**Calculated longitudinal speed of sound and transverse speed of sound for crystals of three elements**

Calculated longitudinal speed of sound and transverse speed of sound for 9 crystals of three elements (HSE06, the unnamed code).

\begin{tabular}{lrrr}
\hline
crystal & structure & longitudinal speed of sound (km/s) & transverse speed of sound (km/s) \\
\hline
TaMoN2 & Pmma & 7.228 & 4.1 \\
ZrZnN2 & P3m1 & 7.122 & 3.8 \\
MgZnO2 & P3m1 & 6.864 & 3.4 \\
CuScO2 & R-3m & 6.845 & 3.3 \\
ZnGeP2 & P-4m2 & 6.128 & 3.6 \\
Y3MgN & Pm-3m & 5.692 & 3.3 \\
VPdPt & Pmmm & 5.234 & 2.7 \\
SrPdGe3 & I4mm & 4.170 & 2.0 \\
Mg2Cd3Se5 & I-4m2 & 3.937 & 1.9 \\
\hline
\end{tabular}

- Range of longitudinal speed of sound: from 3.937 km/s for Mg2Cd3Se5 up to 7.228 km/s for TaMoN2.
- Where the longitudinal speed of sound is higher, the transverse speed of sound tends to be higher as well.
- Compare MgZnO2 with ZnGeP2: MgZnO2 has the higher longitudinal speed of sound (6.864 km/s against 6.128 km/s) but the lower transverse speed of sound (3.4 km/s against 3.6 km/s).
- Split by whether they contain zinc: 3 crystals do, with a mean longitudinal speed of sound of 6.705 km/s, and the rest average 5.518 km/s.